## Computed band gaps of crystals of space group C2 that contain nitrogen

Using CP2K at the PBE level, we obtain the band gaps of 13 crystals of space group C2 that contain nitrogen, listed in the table. A relaxation with PBEsol precedes these calculations and fixes the structures. We compute the mean atomic mass from the formula rather than from the simulations.

```
crystal      mean atomic mass (u)  band gap (eV)
Nb2WCN2                     68.28            0.0
Si3Pb3N8                    58.42            0.0
Ga3In2As2N3                 63.07            0.0
NbW2CN2                     83.44            0.0
Zr3Si3N8                    33.57            1.5
HfSi3Pb2N8                  56.37            0.2
Ga3In2N5                    50.88            0.7
Hf2Si3PbN8                  54.32            1.6
Si2GeSn3N8                  42.64            1.1
Ga3In2As3N2                 69.16            0.0
ZrHfMo2N4                   64.71            0.0
Hf3Si3N8                    52.27            1.8
Al2B3N5                     15.64            3.3
```

The table shows a tendency for the band gap to decrease as the mean atomic mass increases. A case that does not fit is the comparison of Hf2Si3PbN8 (mean atomic mass 54.32 u, band gap 1.6 eV) with Ga3In2N5 (mean atomic mass 50.88 u, band gap 0.7 eV), where the higher mean atomic mass is accompanied by a larger band gap. The protocol does not test whether every crystal here can be made. Some are known only from calculations.